We tabulate the formation energy and net spin moment per atom for 6 crystals of space group Amm2. Every entry was calculated. The method is PBEsol, and the program is VASP.

```
crystal,formation energy (eV/atom),net moment per atom (μB)
Hf2NbMoO8,-2.8582,0.08
MnFe2Ni3B6,-0.4081,0.18
FeCo2Mo3B3,-0.4325,0.20
Mn3Ni2AgP3,-0.3296,0.70
Fe2NiCu4Pt,0.0460,0.83
MnFe3CoNi3,0.0719,1.90
```

The formation energy mostly grows with the net spin moment per atom. A few crystals may break this pattern. An exception: FeCo2Mo3B3 has a net spin moment per atom of 0.20 μB, above the 0.18 μB of MnFe2Ni3B6. Its formation energy, -0.4325 eV/atom, is lower than the -0.4081 eV/atom of MnFe2Ni3B6. Of all crystals here, MnFe3CoNi3 has the highest formation energy. Its value is 0.0719 eV/atom. The lowest formation energy is that of Hf2NbMoO8, at -2.8582 eV/atom.